**Data set: crystals of two elements and their density and volume per atom**

The density and volume per atom of 20 crystals of two elements are given below. These values come from calculations with PBEsol in ABINIT. One column is not a calculated result. The mean atomic mass follows from the formula of each crystal.

| crystal | density (g/cm³) | volume per atom (Å³) | mean atomic mass (u) |
|---|---|---|---|
| CO2 (I-42d) | 3.2 | 7.6 | 14.7 |
| SnO2 (P4_2/mnm) | 6.9 | 12.1 | 50.2 |
| CuF2 (P4/mmm) | 3.7 | 15.2 | 33.8 |
| NbRh (Pmma) | 10.6 | 15.4 | 97.9 |
| TaRu (P4/mmm) | 15.1 | 15.5 | 141.0 |
| MnAu (CsCl type) | 13.4 | 15.6 | 126.0 |
| Ti2Ag (I4/mmm) | 6.8 | 16.6 | 67.9 |
| MgSi (Cmcm) | 2.5 | 17.3 | 26.2 |
| BiO (zinc blende) | 8.9 | 21.0 | 112.5 |
| HfS2 (CdI2 type) | 6.0 | 22.2 | 80.9 |
| GaSb (I-4m2) | 7.0 | 22.9 | 95.7 |
| SmS (rock salt) | 6.6 | 22.9 | 91.2 |
| CeAs (rock salt) | 7.0 | 25.4 | 107.5 |
| Mg3Sb2 (P-3m1) | 4.1 | 25.8 | 63.3 |
| LaP (rock salt) | 5.3 | 26.7 | 84.9 |
| LaAs (rock salt) | 6.2 | 28.5 | 106.9 |
| HgSe (zinc blende) | 8.1 | 28.8 | 139.8 |
| HgTe (zinc blende) | 7.9 | 34.7 | 164.1 |
| PbI2 (CdI2 type) | 6.1 | 41.8 | 153.7 |
| SnTe (zinc blende) | 4.6 | 44.5 | 123.2 |

- Compare any two crystals in the table. In most cases, the one with the higher mean atomic mass also has the higher density.
- PbI2 and NbRh run against this tendency. Although PbI2 has the higher mean atomic mass (153.7 u, compared with 97.9 u for NbRh), its density of 6.1 g/cm³ is lower than the 10.6 g/cm³ of NbRh.
- Here PbI2 has heavier atoms than NbRh. One might therefore expect PbI2 to be denser. But its atoms occupy 41.8 Å³ each, against 15.4 Å³ for NbRh. The extra volume more than offsets the extra mass.
- For TaRu the density is 15.1 g/cm³, the highest value in the table. For MgSi it is 2.5 g/cm³, the lowest value.